**Results for crystals of space group I-4: maximum zone-centre phonon frequency without LO shift, c-axis lattice thermal conductivity at 300 K and formation energy**

For 8 crystals of space group I-4, we calculated the maximum zone-centre phonon frequency without LO shift, c-axis lattice thermal conductivity at 300 K and formation energy with PBEsol, using GPAW 26.7.0. The results are collected in the table.

```json
[
  {"crystal": "BAsO4", "max. phonon at Γ, no LO shift (cm⁻¹)": 937.55, "c-axis lattice thermal conductivity at 300 K (W/(m K))": 32.58, "formation energy (eV/atom)": -1.7130},
  {"crystal": "LiBePS4", "max. phonon at Γ, no LO shift (cm⁻¹)": 575.71, "c-axis lattice thermal conductivity at 300 K (W/(m K))": 6.78, "formation energy (eV/atom)": -0.7521},
  {"crystal": "ZnAgPS4", "max. phonon at Γ, no LO shift (cm⁻¹)": 528.19, "c-axis lattice thermal conductivity at 300 K (W/(m K))": 2.46, "formation energy (eV/atom)": -0.3890},
  {"crystal": "BPO4", "max. phonon at Γ, no LO shift (cm⁻¹)": 1093.21, "c-axis lattice thermal conductivity at 300 K (W/(m K))": 44.17, "formation energy (eV/atom)": -2.3489},
  {"crystal": "AlPS4", "max. phonon at Γ, no LO shift (cm⁻¹)": 542.00, "c-axis lattice thermal conductivity at 300 K (W/(m K))": 6.57, "formation energy (eV/atom)": -0.5835},
  {"crystal": "LiZnPS4", "max. phonon at Γ, no LO shift (cm⁻¹)": 544.74, "c-axis lattice thermal conductivity at 300 K (W/(m K))": 4.31, "formation energy (eV/atom)": -0.6831},
  {"crystal": "AlPSe4", "max. phonon at Γ, no LO shift (cm⁻¹)": 423.29, "c-axis lattice thermal conductivity at 300 K (W/(m K))": 2.53, "formation energy (eV/atom)": -0.3525},
  {"crystal": "BNO4", "max. phonon at Γ, no LO shift (cm⁻¹)": 980.81, "c-axis lattice thermal conductivity at 300 K (W/(m K))": 75.14, "formation energy (eV/atom)": -0.8591}
]
```

Of all crystals in the table, BPO4 has the highest maximum zone-centre phonon frequency without LO shift (1093.21 cm⁻¹), and AlPSe4 has the lowest maximum zone-centre phonon frequency without LO shift (423.29 cm⁻¹). Crystals with a higher formation energy tend to have a lower maximum zone-centre phonon frequency without LO shift. Not every pair fits. Take BNO4 (formation energy -0.8591 eV/atom, maximum zone-centre phonon frequency without LO shift 980.81 cm⁻¹) and BAsO4 (formation energy -1.7130 eV/atom, maximum zone-centre phonon frequency without LO shift 937.55 cm⁻¹): BNO4 has the higher formation energy, yet its maximum zone-centre phonon frequency without LO shift is higher.